Electron affinity and surface energy for a set of films with (10-10) faces

We calculated electron affinity and surface energy for 8 films with (10-10) faces with r2SCAN. VASP was used for all runs. The results are listed below.

```json
[
  {"crystal": "Cs2ScCoBr6(10-10)", "crystal structure": "P-3m1", "film": "6.6 Å", "electron affinity (eV)": 2.3, "surface energy (J/m²)": 0.1},
  {"crystal": "H4NF(10-10)", "crystal structure": "P6_3mc", "film": "7.5 Å", "electron affinity (eV)": 0.6, "surface energy (J/m²)": 0.2},
  {"crystal": "MgZnSe2(10-10)", "crystal structure": "R-3m", "film": "4.4 Å", "electron affinity (eV)": 4.3, "surface energy (J/m²)": 0.4},
  {"crystal": "ZnSe(10-10)", "crystal structure": "P6_3mc", "film": "6.9 Å", "electron affinity (eV)": 3.8, "surface energy (J/m²)": 0.5},
  {"crystal": "Ga2InP3(10-10)", "crystal structure": "P6_3mc", "film": "6.8 Å", "electron affinity (eV)": 3.8, "surface energy (J/m²)": 0.7},
  {"crystal": "AlP(10-10)", "crystal structure": "wurtzite", "film": "16.7 Å", "electron affinity (eV)": 3.7, "surface energy (J/m²)": 0.9},
  {"crystal": "MgZnO2(10-10)", "crystal structure": "R-3m", "film": "4.3 Å", "electron affinity (eV)": 3.0, "surface energy (J/m²)": 2.2},
  {"crystal": "Al5GaN6(10-10)", "crystal structure": "P31m", "film": "4.7 Å", "electron affinity (eV)": 3.1, "surface energy (J/m²)": 2.6}
]
```

For these crystals, the electron affinity and the surface energy appear unrelated.